## Band gaps of crystals of space group R-3c that contain oxygen

The band gaps of 12 crystals of space group R-3c that contain oxygen, calculated at the PBEsol level with Quantum ESPRESSO, are listed in the table. Mean atomic masses were obtained from the formulae rather than from the calculations.

```
crystal,band gap (eV),mean atomic mass (u)
ZnWO3,0.00,59.4
HgGeO3,0.00,64.2
Sr4ZrO6,3.61,48.9
Ba3LiRuO6,0.40,56.0
LiOsO3,0.00,49.0
Ba4HfO6,3.11,74.9
FeCO3,0.00,23.2
PtPb4O6,0.33,101.8
ScAlO3,3.98,24.0
Sr3CoIrO6,0.00,55.5
GaBiO3,2.42,65.3
AgNbO3,1.11,49.8
```

Within this table, the band gap shows no systematic dependence on the mean atomic mass. Similar mean atomic masses are obtained for Sr4ZrO6 and LiOsO3 (48.9 u against 49.0 u), whereas their band gaps are clearly distinct (3.61 eV against 0.00 eV).